**Calculated maximum atomic spin moment and gap between filled and empty levels for point defects in crystals that contain oxygen**

Here are 17 point defects in crystals that contain oxygen with their maximum atomic spin moment and gap between filled and empty levels. These values come from r2SCAN+rVV10 calculations run in the unnamed code. Before these calculations, the structures had been relaxed with a different method, r2SCAN.

```
crystal    crystal structure                                      defect  max. spin moment of an atom (μB)  gap between filled and empty levels (eV)
ZnCr2O4             I4_1/amd                   F-doped, cell of 28 atoms                             2.680                                      0.00
Li2MnO3                 C2/m                   P-doped, cell of 36 atoms                             2.523                                      0.85
LiLa2FeO6                R-3                   S-doped, cell of 40 atoms                             2.472                                      0.96
MnMoO4                  P2/c           Li interstitial, cell of 25 atoms                             2.468                                      0.00
GeNi2O4               spinel                  Pd-doped, cell of 28 atoms                             1.681                                      0.86
Ni2SiO4               spinel                   N-doped, cell of 28 atoms                             1.680                                      0.00
PbTiO3                  P4mm                  Re-doped, cell of 40 atoms                             1.482                                      0.50
BiVO4                 I4_1/a  close pair of Cl dopants, cell of 24 atoms                             1.351                                      0.75
Ga2O3                   C2/m  Ga vacancy (4-fold site), cell of 29 atoms                             0.770                                      0.60
Nb2Cu3O8                 P-1                   N-doped, cell of 26 atoms                             0.681                                      0.36
Ta3VO10                 Amm2                  Mo-doped, cell of 42 atoms                             0.659                                      0.72
Na2CrO4                 Cmcm           Li interstitial, cell of 29 atoms                             0.623                                      0.11
MgTi2O5                 Cmcm                  Ag-doped, cell of 48 atoms                             0.481                                      0.85
ZrO2                  Pca2_1                   Y-doped, cell of 24 atoms                             0.413                                      0.20
LiCoO2                  R-3m                Co vacancy, cell of 27 atoms                             0.326                                      0.26
Sr4SnO6                 R-3c                  Ga-doped, cell of 44 atoms                             0.131                                      0.02
MgZnSiO4                Imma                   B-doped, cell of 56 atoms                             0.101                                      0.00
```

For these crystals, knowing the gap between filled and empty levels doesn't tell you much about the maximum atomic spin moment. If you take the 3 entries that contain lithium, their gap between filled and empty levels averages 0.69 eV. For the others the average is 0.35 eV. Compare Pd-doped GeNi2O4 and Ag-doped MgTi2O5. Their gap between filled and empty levels is almost equal, 0.86 eV and 0.85 eV, while the maximum atomic spin moment is 1.681 μB for Pd-doped GeNi2O4 and 0.481 μB for Ag-doped MgTi2O5.